# Films with (001) faces and their density of states near the Fermi level and work function

For 10 films with (001) faces, the density of states near the Fermi level and work function were calculated with PBEsol using Quantum ESPRESSO and are given below.

| crystal | crystal structure | film | DOS within 0.2 eV of the Fermi level (states/eV per atom) | work function (eV) |
|---|---|---|---|---|
| Pd(001) | – | 10 Å, Pd at the surface | 2.0 | 5.2 |
| CoCu(001) | – | 7 Å, Co at the surface | 1.2 | 4.9 |
| Fe(001) | fcc | 10.2 Å | 1.2 | 4.9 |
| FeB(001) | – | 7 Å, B at the surface | 0.8 | 5.1 |
| NaNiSe2(001) | C2/c | 4.9 Å | 0.7 | 4.9 |
| TiTa2Si6(001) | C222 | 13.1 Å | 0.6 | 4.2 |
| Ti2N(001) | I4_1/amd | 13.2 Å | 0.6 | 3.6 |
| Sn(001) | – | 9 Å, Sn at the surface | 0.5 | 4.0 |
| WMo2Ge(001) | – | 10 Å, Ge at the surface | 0.5 | 4.6 |
| MoO2(001) | P4_2/mnm | 6.3 Å | 0.3 | 4.6 |

A general tendency is observed for the work function and the density of states near the Fermi level to rise together. An exception is formed by MoO2(001) and Ti2N(001): MoO2(001) has the larger work function (4.6 eV against 3.6 eV), yet its density of states near the Fermi level is lower (0.3 states/eV per atom against 0.6 states/eV per atom). With 5.2 eV, the work function of Pd(001) is the largest in the table. That of Ti2N(001), 3.6 eV, is the smallest.